Results for crystals of space group Pm-3m that contain phosphorus: Debye temperature, Poisson's ratio and lattice parameter a

Calculated values of Debye temperature, Poisson's ratio and lattice parameter a are given below for 7 crystals of space group Pm-3m that contain phosphorus. All calculations were performed with PET-OMat-S in UPET.

| crystal | elastic Debye temperature (K) | Poisson's ratio | a (Å) |
|---|---|---|---|
| Mn4P | 245 | 0.352 | 4.40 |
| TiTa3P4 | 374 | 0.311 | 5.04 |
| Al4AsP3 | 479 | 0.275 | 5.14 |
| Y4PN3 | 521 | 0.212 | 5.14 |
| Sc4AsP3 | 482 | 0.243 | 5.36 |
| Ca3GeP | 321 | 0.244 | 5.39 |
| Sc4As3P | 416 | 0.242 | 5.45 |

Crystals with a higher Poisson's ratio mostly have a smaller lattice parameter a. An exception is seen for Ca3GeP and Y4PN3: Ca3GeP has the higher Poisson's ratio of the two (0.244 against 0.212), yet its lattice parameter a is larger (5.39 Å against 5.14 Å).